Below are 12 cerium-doped crystals with their distance to the site's neighbours, change in volume per atom and substitution energy, each calculated in MACE 0.3.16 using MACE-MPA-0.

| crystal | crystal structure | defect | mean distance to neighbours (Å) | change in volume (%) | substitution energy (eV) |
|---|---|---|---|---|---|
| W | bcc | Ce-doped, cell of 32 atoms | 2.815 | 1.68 | 2.630 |
| Si3Ge3N8 | P-6 | Ce-doped, cell of 28 atoms | 2.138 | 6.89 | 2.199 |
| Mo | bcc | Ce-doped, cell of 32 atoms | 2.797 | 1.56 | 1.391 |
| AlGaO3 | R32 | Ce-doped, cell of 40 atoms | 2.251 | 4.88 | 1.038 |
| SrTiO3 | I4/mcm | Ce-doped, cell of 40 atoms | 2.174 | 4.06 | 0.954 |
| HfO2 | P4_2/nmc | Ce-doped, cell of 24 atoms | 2.259 | 2.83 | 0.535 |
| LaB4C2 | Amm2 | Ce-doped, cell of 28 atoms | 2.953 | -0.76 | 0.441 |
| Ta2O5 | C2/c | Ce-doped, cell of 42 atoms | 2.237 | 3.01 | 0.403 |
| La2Ti2O7 | Cmc2_1 | Ce-doped, cell of 44 atoms | 2.426 | -0.19 | 0.292 |
| LaC2 | I4/mmm | Ce-doped, cell of 24 atoms | 2.773 | -1.29 | 0.236 |
| Si7Ge5N16 | P1 | Ce-doped, cell of 28 atoms | 2.178 | 4.03 | -0.724 |
| In2O3 | Ia-3 | Ce-doped, cell of 40 atoms | 2.268 | 1.23 | -4.603 |

At the top in distance to the site's neighbours stands Ce-doped LaB4C2 with 2.953 Å, at the bottom Ce-doped Si3Ge3N8 with 2.138 Å. Across the table, changes in volume per atom and distances to the site's neighbours mostly move in opposite directions. Not every pair follows the rule. The change in volume per atom of Ce-doped W is larger than that of Ce-doped La2Ti2O7, 1.68 % against -0.19 %, yet its distance to the site's neighbours, 2.815 Å, is larger than that of Ce-doped La2Ti2O7, 2.426 Å. Of the crystals listed, 3 contain lanthanum. Their mean distance to the site's neighbours is 2.717 Å, that of the others 2.346 Å.

All defects here carry no charge, and their energies assume exchange of atoms with the pure elements.